GPAW was used with GLLB-SC to calculate band gaps. The calculations cover 15 crystals of space group C2/c that contain oxygen. The table below gives the results. Structure relaxation was done in a separate step with PBEsol. The mean atomic mass is fixed by the composition. The calculations play no part in it.

| crystal | band gap (eV) | mean atomic mass (u) |
|---|---|---|
| AsO2 | 3.5 | 35.6 |
| Si2SnO6 | 6.1 | 30.1 |
| In2O3 | 3.2 | 55.5 |
| BiSbO4 | 4.7 | 65.8 |
| CO2 | 10.8 | 14.7 |
| Al2O3 | 8.4 | 20.4 |
| SbO2 | 3.6 | 51.3 |
| Al2Si2O7 | 8.9 | 20.2 |
| LiTaGeO5 | 6.5 | 42.6 |
| InCuW2O8 | 1.8 | 56.2 |
| KNaTiO3 | 6.1 | 26.3 |
| YNbO4 | 6.1 | 41.0 |
| Ga2O3 | 5.0 | 37.5 |
| BiO2 | 2.2 | 80.3 |
| SnO2 | 3.4 | 50.2 |

For CO2, the band gap is 10.8 eV. No other crystal in the table reaches this value. At the other end, InCuW2O8 has the smallest band gap, 1.8 eV. Crystals with a larger band gap mostly have a lower mean atomic mass. The tendency does not hold for every pair. For BiSbO4, the band gap is larger than for SnO2 (4.7 eV and 3.4 eV), but the mean atomic mass is higher (65.8 u and 50.2 u). Going down the group in the series AsO2 3.5 eV, SbO2 3.6 eV, BiO2 2.2 eV, the band gap goes up at some steps and down at others.